Values of minimum direct gap, mean nearest-neighbour distance and surface energy in a set of films that contain scandium

We calculated the minimum direct gap, mean nearest-neighbour distance and surface energy of 10 films that contain scandium with PBE, using VASP, and list them in the following table.

```
crystal            crystal structure    film  minimum direct gap (eV)  mean nearest-neighbour distance (Å)  surface energy (J/m²)
ScZnInO4(11-20)                  R3m   5.2 Å                     1.61                                 1.98                   1.05
ScGaN2(010)                     Pmmn   9.0 Å                     1.85                                 2.15                   0.85
Sc2Si2O7(110)                   C2/m  10.3 Å                     4.13                                 1.72                   0.80
YSc2N3(010)                     Immm   9.4 Å                     0.15                                 2.24                   1.03
Sc2TiSiO7(010)                    Cm  13.2 Å                     3.71                                 1.79                   1.16
ScAl2Ga3N6(10-10)               P31m   4.9 Å                     1.65                                 1.87                   1.92
ScInN2(11-20)                   R-3m   9.9 Å                     0.39                                 2.17                   1.90
LuScBiSb(11-20)                  R3m   4.3 Å                     0.81                                 2.87                   0.78
ScAlN2(11-20)                    R3m  11.5 Å                     1.92                                 1.93                   1.33
ScInO3(100)                     C2/m  11.6 Å                     2.06                                 2.07                   0.81
```

- The minimum direct gap is largest for Sc2Si2O7(110), at 4.13 eV, and smallest for YSc2N3(010), at 0.15 eV.
- The minimum direct gap is usually smaller where the mean nearest-neighbour distance is larger.
- Compared with ScAl2Ga3N6(10-10), ScInO3(100) has a larger mean nearest-neighbour distance (2.07 Å versus 1.87 Å) and yet a larger minimum direct gap (2.06 eV versus 1.65 eV).
- A further departure occurs for ScGaN2(010) and ScZnInO4(11-20): although ScGaN2(010) has a larger mean nearest-neighbour distance (2.15 Å versus 1.98 Å), its minimum direct gap (1.85 eV) is larger than that of ScZnInO4(11-20) (1.61 eV).
- Grouping the crystals by whether they contain oxygen gives a mean minimum direct gap of 2.88 eV for the 4 that do and 1.13 eV for the others.